This brief covers 7 films with (11-20) faces. Their ionisation energy, electron affinity and minimum direct gap were calculated with PBE+D3, run in SIESTA. Before the calculations, the structures were relaxed using PBEsol.

| crystal | crystal structure | film | ionisation energy (eV) | electron affinity (eV) | minimum direct gap (eV) |
|---|---|---|---|---|---|
| In5BiSb4(11-20) | R3m | 4.6 Å | 4.55 | 3.44 | 1.4 |
| Al3Ga2SbAs4(11-20) | R3m | 6.1 Å | 4.97 | 4.81 | 0.2 |
| GaIn2As3(11-20) | P3m1 | 4.2 Å | 5.09 | 3.40 | 1.9 |
| Hg2TeSe(11-20) | R3m | 4.5 Å | 5.10 | 3.42 | 1.7 |
| GaInP2(11-20) | P3m1 | 8.0 Å | 5.34 | 3.61 | 1.9 |
| Zn2TeSe(11-20) | R3m | 8.3 Å | 5.35 | 3.24 | 2.1 |
| SrClF(11-20) | P6_3/mmc | 6.2 Å | 5.75 | 0.59 | 5.2 |

The ionisation energy and the minimum direct gap broadly move together: crystals with a higher ionisation energy generally have a larger minimum direct gap. Al3Ga2SbAs4(11-20) and In5BiSb4(11-20) run against this: Al3Ga2SbAs4(11-20) has the higher ionisation energy (4.97 eV against 4.55 eV), yet its minimum direct gap is smaller, 0.2 eV against 1.4 eV.